Computed density, volume per atom and formation energy for a set of crystals that contain antimony

For each of 14 crystals that contain antimony, the density, volume per atom and formation energy were calculated using PBEsol as implemented in ABINIT 10.8.3, and the results are collected in the following table.

| crystal | structure | density (g/cm³) | volume per atom (Å³) | formation energy (eV/atom) |
|---|---|---|---|---|
| Zr2TaSbN4 | P-6m2 | 9.0 | 12.5 | −1.030 |
| Nb3Sb | Pm-3n | 9.2 | 18.0 | −0.344 |
| LiSbS2 | P4/mmm | 4.1 | 19.5 | −0.691 |
| AlGa2SbP2 | I-4m2 | 4.3 | 22.8 | −0.308 |
| Al2GaSbP2 | P3m1 | 3.7 | 23.0 | −0.303 |
| Ga3SbAsP | P3m1 | 5.1 | 23.7 | −0.226 |
| Cu3SbTe4 | P-43m | 7.1 | 23.9 | 0.063 |
| Ga4Sb2AsP | P3m1 | 5.2 | 24.9 | −0.174 |
| LaAgSb2 | P4/nmm | 8.0 | 25.6 | −0.776 |
| Ga2Sb2AsP3 | Pm | 4.4 | 25.8 | 0.006 |
| GaInSbAs | Pmn2_1 | 5.6 | 28.2 | −0.135 |
| In4SbAsP2 | Pmm2 | 5.3 | 28.3 | −0.136 |
| InAlSb2 | P3m1 | 5.0 | 31.8 | −0.078 |
| GaIn2Sb3 | P3m1 | 5.6 | 32.6 | −0.074 |

There is a broad tendency for the volume per atom to increase with the formation energy: entries with a higher formation energy mostly show a larger volume per atom. Cu3SbTe4 and In4SbAsP2 depart from this trend: Cu3SbTe4 has the higher formation energy (0.063 eV/atom against −0.136 eV/atom), yet its volume per atom is smaller (23.9 Å³ against 28.3 Å³).